### Calculated work function and density of states near the Fermi level for films with (100) faces

The numbers below are calculated, not measured. They give work function and density of states near the Fermi level for 15 films with (100) faces, from revPBE runs in SIESTA 5.4.2. The structures were relaxed with PBE before these calculations.

| crystal | crystal structure | film | work function (eV) | DOS within 0.2 eV of the Fermi level (states/eV per atom) |
|---|---|---|---|---|
| La2Sb(100) | I4/mmm | 9.3 Å | 1.88 | 1.32 |
| Pd2SiGe(100) | Pmn2_1 | 3.5 Å | 4.59 | 0.42 |
| CuAuSn8(100) | C222 | 6.7 Å | 3.71 | 0.39 |
| CoNiIrSi6(100) | I4mm | 3.9 Å | 4.33 | 0.41 |
| WO2(100) | rutile | 7.5 Å | 5.77 | 0.41 |
| Ni2SiGe(100) | P2_1 | 9.3 Å | 4.34 | 0.41 |
| HfPtSi2(100) | Pmn2_1 | 8.2 Å | 4.03 | 0.38 |
| CuSe2(100) | Pnnm | 7.6 Å | 4.73 | 0.63 |
| CaCo2P2(100) | I4/mmm | 7.7 Å | 3.69 | 0.55 |
| ZrTiN2(100) | Pmmn | 7.7 Å | 2.70 | 0.41 |
| NiSi(100) | Pnma | 10.4 Å | 4.62 | 0.39 |
| ZrMoTe8(100) | P422 | 19.7 Å | 4.64 | 0.62 |
| TaIrSi2(100) | Pmn2_1 | 10.3 Å | 4.26 | 0.43 |
| NiIrGe2(100) | Pmn2_1 | 5.4 Å | 4.32 | 0.50 |
| ZrZnAgC2(100) | I-4m2 | 8.1 Å | 3.80 | 0.29 |

I see no clear link between work function and density of states near the Fermi level in this table. The work function ranges from 1.88 eV for La2Sb(100) to 5.77 eV for WO2(100).